Calculated data: band gaps of 7 crystals that contain nickel. Method: PW91. Program: ABINIT. Before these calculations, all structures had been relaxed with PBE. Mean atomic mass comes from the formula alone, not from the calculations.

| crystal | structure | band gap (eV) | mean atomic mass (u) |
|---|---|---|---|
| FeNi | R-3m | 0.000 | 57 |
| FeNi | CsCl type | 0.000 | 57 |
| FeNi | P4/mmm | 0.000 | 57 |
| Na2NiF6 | Fm-3m | 1.420 | 24 |
| K2NiF6 | Fm-3m | 1.566 | 28 |
| Cs2NiF6 | Fm-3m | 1.586 | 49 |
| Rb2NiF6 | Fm-3m | 1.621 | 38 |

Down one group: Na2NiF6 1.420 eV, K2NiF6 1.566 eV, Rb2NiF6 1.621 eV, Cs2NiF6 1.586 eV. The band gap does not change in one direction. A larger band gap mostly goes with a lower mean atomic mass in this table. Compare Cs2NiF6 with Na2NiF6. Cs2NiF6 has the larger band gap (1.586 eV against 1.420 eV), but its mean atomic mass is higher (49 u against 24 u). Split the table by whether the crystals contain fluorine. The 4 that do have a mean band gap of 1.548 eV. The others average 0.000 eV.